Data set of volume per atom, elastic constant C44 and elastic constant C13 for crystals that contain copper

Here you will find calculated values of the volume per atom, elastic constant C44 and elastic constant C13 for 16 crystals that contain copper. The calculations were done with EAM in LAMMPS. Please keep in mind that the mean atomic mass follows from the formula alone and did not come out of the calculations.

| crystal | volume per atom (Å³) | C44 (GPa) | mean atomic mass (u) | C13 (GPa) |
|---|---|---|---|---|
| TiTaCu (P4/nmm) | 16.2 | 70 | 97 | 97.36 |
| Ti2AlCu (P4/mmm) | 16.0 | 45 | 47 | 79.10 |
| TaAl6Cu (P4/mmm) | 16.0 | 46 | 51 | 74.99 |
| Al3CuAg (R3m) | 15.8 | 31 | 50 | 72.84 |
| Cu3Ag3Au2 (P4mm) | 15.2 | 57 | 114 | 116.43 |
| Ta7Cu6 (R-3m) | 14.9 | 13 | 127 | 85.97 |
| ZrCu2Pd (P4/mmm) | 14.9 | 81 | 81 | 137.06 |
| Al3Cu3Ag (R3m) | 14.9 | 32 | 54 | 71.93 |
| TiTaCu2 (P-6m2) | 14.7 | 32 | 89 | 55.13 |
| NiCu2Pt (I4/mmm) | 11.7 | 90 | 95 | 155.85 |
| Ni2Cu5 (R-3m) | 11.6 | 49 | 62 | 85.82 |
| Co3Ni3Cu2 (R-3m) | 11.4 | 25 | 60 | 55.91 |
| Co2NiCu2 (R3m) | 11.4 | 54 | 61 | 79.52 |
| Co2NiCu (P-6m2) | 11.3 | 54 | 60 | 85.27 |
| Co10NiCu (P3m1) | 11.2 | 61 | 59 | 110.18 |
| Co3Ni4Cu (P3m1) | 11.1 | 56 | 59 | 86.99 |

NiCu2Pt has the highest elastic constant C44 in this set, 90 GPa, while Ta7Cu6 has the lowest, 13 GPa. Looking at the elastic constant C44 and the elastic constant C13 side by side, the two tend to rise together. Not every pair follows the trend. TaAl6Cu, whose elastic constant C44 is higher than that of Ta7Cu6 (46 GPa versus 13 GPa), has an elastic constant C13 of 74.99 GPa, which is lower than the 85.97 GPa found for Ta7Cu6.